Films that contain antimony: electron affinity and ionisation energy

Here 13 films that contain antimony appear with their electron affinity and ionisation energy, each computed with LDA using SIESTA. A relaxation with PBEsol provides the crystal structures used here.

| crystal | crystal structure | film | electron affinity (eV) | ionisation energy (eV) |
|---|---|---|---|---|
| Li3SbO4(100) | I4/mmm | 8.3 Å | 4.37 | 6.28 |
| Al3In2SbAs4(11-20) | R3m | 8.4 Å | 4.16 | 5.22 |
| Al4GaSb2As3(11-20) | R3m | 8.3 Å | 4.25 | 5.10 |
| NaLiSb2Se4(010) | Cm | 14.3 Å | 4.64 | 4.99 |
| In3SbAs2(11-20) | P3m1 | 8.8 Å | 4.08 | 4.89 |
| CoSbS(001) | P2_13 | 8.6 Å | 4.74 | 4.83 |
| In3Sb2As(11-20) | P3m1 | 6.8 Å | 4.57 | 4.82 |
| AlGaInSb3(11-20) | P3m1 | 6.6 Å | 4.73 | 4.79 |
| RuSbTe(001) | P2_1/c | 6.1 Å | 4.75 | 4.78 |
| GaInSbN(11-20) | P3m1 | 7.8 Å | 4.44 | 4.64 |
| GaSb(110) | zinc blende | 17.3 Å | 4.12 | 4.55 |
| BaCd2Sb2(10-11) | P-3m1 | 3.7 Å | 3.20 | 3.92 |
| Li4CuAuSb2(11-20) | R3m | 6.8 Å | 3.60 | 3.71 |

Sorting by the ionisation energy leaves the electron affinity without any clear pattern. The electron affinity peaks at 4.75 eV for RuSbTe(001) and bottoms out at 3.20 eV for BaCd2Sb2(10-11).